Each row of the table is one of 9 barium interstitials. The columns hold defect formation energy and maximum shift of a host atom, and these were computed in UPET with PET-OMat-S.

```
crystal,crystal structure,defect,defect formation energy (eV),max. shift of a host atom (Å)
Ba2CuSeO2,P4/mmm,"Ba interstitial, cell of 25 atoms",1.33,2.81
Ba3MgTaNbO9,P3m1,"Ba interstitial, cell of 31 atoms",7.93,1.57
Ba3SrSi8,R32,"Ba interstitial, cell of 25 atoms",3.23,1.47
BaAl9Fe2,P6/mmm,"Ba interstitial, cell of 25 atoms",5.04,1.31
BaBr2,Pnma,"Ba interstitial, cell of 25 atoms",9.55,1.25
BaSi2,CdI2 type,"Ba interstitial, cell of 55 atoms",4.92,0.90
BaZrO3,cubic perovskite,"Ba interstitial, cell of 41 atoms",9.31,0.65
BaS,rock salt,"Ba interstitial, cell of 33 atoms",3.17,0.53
BaSrIn4As4,P-3m1,"Ba interstitial, cell of 31 atoms",-0.15,0.39
```

The defect formation energy does not follow the maximum shift of a host atom in any obvious way. Neither one rises or falls with the other across the table. The maximum shift of a host atom is largest for the Ba interstitial in Ba2CuSeO2 (2.81 Å) and smallest for the Ba interstitial in BaSrIn4As4 (0.39 Å). For the maximum shift of a host atom, a mean of 1.68 Å holds for the 3 crystals that contain oxygen, and a mean of 0.97 Å for the others.